Point defects in crystals that contain strontium: change in volume per atom and distance to the site's neighbours

For 11 point defects in crystals that contain strontium, we calculated the change in volume per atom and distance to the site's neighbours with PBEsol in Quantum ESPRESSO, and the results are gathered in the table below.

```
crystal,crystal structure,defect,change in volume (%),mean distance to neighbours (Å)
SrCaSi,Pnma,12.5% As,-0.484,3.27
SrPd2As2,I4/mmm,"La-doped, cell of 25 atoms",-0.390,3.33
SrWO4,I4_1/a,"Nb-doped, cell of 24 atoms",-0.308,1.86
Sr2Cu3Br2O4,I4/mmm,25% N,0.761,1.84
Sr4Ti3O10,I4/mmm,10% N,0.836,1.95
BaSrTi2O6,I4mm,16.7% N,1.276,2.02
SrF2,I4/mmm,"La-doped, −2.25% biaxial strain in the (001) plane, cell of 24 atoms",1.416,2.46
SrS,rock salt,"I-doped, cell of 32 atoms",1.477,3.18
SrTiO3,Amm2,25% Nb,2.471,1.97
SrSnCO,P3m1,"Cl-doped, cell of 36 atoms",3.475,2.72
BaSrZr2O6,Imm2,8.33% Cl,5.428,2.49
```

Knowing the change in volume per atom of a crystal here tells us little about its distance to the site's neighbours.